**Longitudinal speed of sound and Poisson's ratio of crystals that contain palladium**

Here we look at 16 crystals that contain palladium. Their longitudinal speed of sound and Poisson's ratio were calculated with PET-MAD-S 1.6 in UPET and are given in the table.

| crystal | structure | longitudinal speed of sound (km/s) | Poisson's ratio |
|---|---|---|---|
| PdPtSi2 | P2_1/m | 5.008 | 0.307 |
| Sr2Au3PdGe4 | C222 | 3.378 | 0.341 |
| KNaPdH4 | I-4m2 | 3.527 | 0.287 |
| ScPd3 | Cu3Au type | 4.751 | 0.303 |
| CsRbPdCl6 | F-43m | 2.511 | 0.250 |
| Pd2SiGe | Pmc2_1 | 4.994 | 0.313 |
| Ba2PdH6 | Cmce | 3.544 | 0.212 |
| AuPd | P4/mmm | 3.527 | 0.377 |
| PdPb4 | Ccce | 2.265 | 0.369 |
| Pd4Sb4TeSe3 | R3 | 3.878 | 0.331 |
| Cs2PdPt2S4 | C2/m | 2.618 | 0.320 |
| LuPdGe | P6_3mc | 3.963 | 0.316 |
| Cu2PdO4 | I4_1/a | 5.545 | 0.334 |
| TaNbPd2 | Pmma | 4.483 | 0.388 |
| Pd2SiGe | P2_1 | 3.417 | 0.377 |
| Ag3Pd3Sn2 | Pmm2 | 3.681 | 0.384 |

- The longitudinal speed of sound spans from 2.265 km/s for PdPb4 to 5.545 km/s for Cu2PdO4.
- We see no clear link between the longitudinal speed of sound and the Poisson's ratio among these crystals.
- A similar longitudinal speed of sound does not mean a similar Poisson's ratio: Ba2PdH6 has 3.544 km/s and AuPd has 3.527 km/s, but their Poisson's ratios are 0.212 and 0.377.